The table below lists the density and band gap of 15 crystals that contain gallium, all calculated with PBE in the unnamed plane-wave code.

```
crystal            density (g/cm³)  band gap (eV)
Ga2In3As3N2 (Cm)             5.818          0.000
GaAs (rock salt)             6.128          0.000
GaInCdSe4 (I-4)              5.124          1.117
Ga4PN3 (P3m1)                5.304          0.000
Sc2Al2GaInN6 (Cm)            4.419          2.306
Al2GaP3 (Cm)                 2.870          1.669
AlGa2In3P6 (Cm)              4.096          0.844
Al3Ga2 (C2/m)                4.247          0.000
Ga3Ge2 (R-3m)                6.127          0.000
Ga2HgS4 (P-42m)              4.704          1.169
ScGaGeSe4 (I-4m2)            5.149          0.000
Ga7As6P (R3m)                4.934          0.303
AlGaAg2Te4 (I-4)             5.416          0.574
Sc3AlGaN5 (Cmcm)             4.687          0.414
GaNi6SnP (P-6)               8.339          0.000
```

The highest density belongs to GaNi6SnP, with 8.339 g/cm³, and the lowest density to Al2GaP3, with 2.870 g/cm³. The density and the band gap mostly move in opposite directions here, with a few crystals out of step. Take AlGaAg2Te4 (density 5.416 g/cm³, band gap 0.574 eV) and Al3Ga2 (density 4.247 g/cm³, band gap 0.000 eV). The first has the higher density, but its band gap is larger, which goes against the trend. The density barely differs between GaInCdSe4 (5.124 g/cm³) and ScGaGeSe4 (5.149 g/cm³). The band gap does: 1.117 eV against 0.000 eV. These results do not show whether all the crystals here can be made. Some of them exist only on paper.